### Point defects in crystals that contain oxygen: outward shift of the neighbours and maximum shift of a host atom

The table lists outward shift of the neighbours and maximum shift of a host atom for 16 point defects in crystals that contain oxygen. I calculated all values with LDA in Quantum ESPRESSO.

| crystal | crystal structure | defect | mean outward shift of neighbours (Å) | max. shift of a host atom (Å) |
|---|---|---|---|---|
| KLaTi2O6 | P4/mmm | K vacancy, cell of 39 atoms | 0.035 | 0.04 |
| La2Si3O9 | P6_3/m | O vacancy (2-fold site), cell of 27 atoms | −0.231 | 0.32 |
| ZrHfSi2O8 | I-4m2 | O vacancy (site 1 of 2), cell of 35 atoms | −0.234 | 0.25 |
| ScZnInO4 | R3m | O vacancy (next to 1 Sc and 3 Zn), cell of 27 atoms | −0.071 | 0.16 |
| ScNbPb2O6 | Amm2 | O vacancy (next to 1 Nb), cell of 29 atoms | 0.280 | 0.75 |
| Zr3HfO8 | Pmm2 | O vacancy (site 1 of 6), cell of 23 atoms | −0.055 | 0.14 |
| NbWO4 | Cmmm | Nb-on-W antisite, cell of 24 atoms | 0.037 | 0.06 |
| Na4SiGeO6 | Cm | Na vacancy (site 2 of 4), cell of 23 atoms | 0.151 | 0.25 |
| NbAlPb2O6 | P4/mmm | O vacancy (next to 2 Nb), cell of 39 atoms | 0.032 | 0.09 |
| BaTiO3 | cubic perovskite | Ba vacancy, cell of 39 atoms | 0.037 | 0.06 |
| MgO2 | Pa-3 | Mg vacancy, cell of 23 atoms | 0.105 | 0.11 |
| MgGa2O4 | spinel | Ga-on-Mg antisite, cell of 28 atoms | −0.036 | 0.04 |
| MgGaInO4 | R3m | Ga vacancy, cell of 27 atoms | 0.137 | 0.42 |
| SiO2 | P4_12_12 | O vacancy, cell of 23 atoms | −0.270 | 1.04 |
| K3TaSb2O9 | P-3m1 | Sb vacancy, cell of 29 atoms | 0.069 | 0.14 |
| TiVO3 | R3c | Ti-on-V antisite, cell of 40 atoms | 0.003 | 0.06 |

There is no obvious link between the maximum shift of a host atom and the outward shift of the neighbours in these data. The outward shift of the neighbours ranges from −0.270 Å for the O vacancy in SiO2 to 0.280 Å for the O vacancy in ScNbPb2O6. Mean outward shift of the neighbours: −0.146 Å for the 4 crystals that contain silicon, 0.048 Å for the rest.